Calculated gap between filled and empty levels and substitution energy for point defects in crystals that contain bromine

This table holds calculated gap between filled and empty levels and substitution energy for 13 point defects in crystals that contain bromine. The method was r2SCAN, and the program was VASP 6.6.1.

```
crystal     crystal structure                      defect  gap between filled and empty levels (eV)  substitution energy (eV)
K2BrClO6                  R3m  Se-doped, cell of 40 atoms                                      0.68                    -1.680
Cu2HgBr4                I-42m  Cd-doped, cell of 35 atoms                                      0.41                    -1.339
Na5BrCl4                 R-3m   K-doped, cell of 30 atoms                                      5.03                    -0.031
CdSbS2Br                 C2/m  Na-doped, cell of 30 atoms                                      0.00                     0.075
Zn2PBr                   P3m1  As-doped, cell of 36 atoms                                      0.22                     0.157
K2Na3Br5               I4/mmm  Rb-doped, cell of 50 atoms                                      4.79                     0.161
Na6BrClO2               Fm-3m   I-doped, cell of 40 atoms                                      2.68                     0.666
Cs2AgBiBr6              Fm-3m  Te-doped, cell of 30 atoms                                      0.00                     2.491
Li6BrClO2              P4/mmm  Mg-doped, cell of 30 atoms                                      0.92                     2.557
LiBr                 wurtzite  Cu-doped, cell of 36 atoms                                      3.42                     2.895
KBr                 CsCl type  Se-doped, cell of 32 atoms                                      0.00                     3.139
Sr2BrN                   R-3m   C-doped, cell of 28 atoms                                      0.78                     3.628
Ca2Br3Cl                   Pm  Bi-doped, cell of 24 atoms                                      1.41                     6.085
```

The highest substitution energy is that of Bi-doped Ca2Br3Cl, at 6.085 eV, and the lowest is that of Se-doped K2BrClO6, at -1.680 eV. Knowing the gap between filled and empty levels of a crystal here says little about its substitution energy. The defects carry no charge, and their energies assume exchange of atoms with the pure elements.